Volume per atom, Young's modulus and bulk modulus across crystals of space group P1

For 8 crystals of space group P1 we now have volume per atom, Young's modulus and bulk modulus, calculated at the PET-OMat-S level in UPET 0.3.1. They are all in the table.

| crystal | volume per atom (Å³) | Young's modulus (GPa) | bulk modulus (GPa) |
|---|---|---|---|
| AlGa4In7As12 | 27.1 | 74 | 52.05 |
| PdPt3Si2Ge2 | 16.0 | 137 | 146.21 |
| Al2TeSe2 | 28.6 | 42 | 23.69 |
| Ba4SnPb3S8 | 31.8 | 37 | 27.54 |
| Zn2HgTe3 | 28.6 | 46 | 37.35 |
| AlIn4SbAs4 | 29.5 | 67 | 48.38 |
| Co2Ni2SiGe3 | 13.1 | 168 | 152.76 |
| Ga4Ag4TeSeS6 | 23.6 | 51 | 53.57 |

- On the whole, crystals with a higher bulk modulus have a smaller volume per atom, though not every pair follows this.
- AlIn4SbAs4 and Al2TeSe2 don't fit this. The bulk modulus of AlIn4SbAs4 is higher (48.38 GPa vs. 23.69 GPa), but its volume per atom of 29.5 Å³ is larger than the 28.6 Å³ of Al2TeSe2.
- If we group the 3 crystals that contain aluminium on their own, their volume per atom averages 28.4 Å³. The others average 22.6 Å³.
- The volume per atom of Ba4SnPb3S8 is largest in the table at 31.8 Å³, while that of Co2Ni2SiGe3 is smallest at 13.1 Å³.

Whether all of these crystals can be made is not something these calculations tell us, and some of them exist only on paper.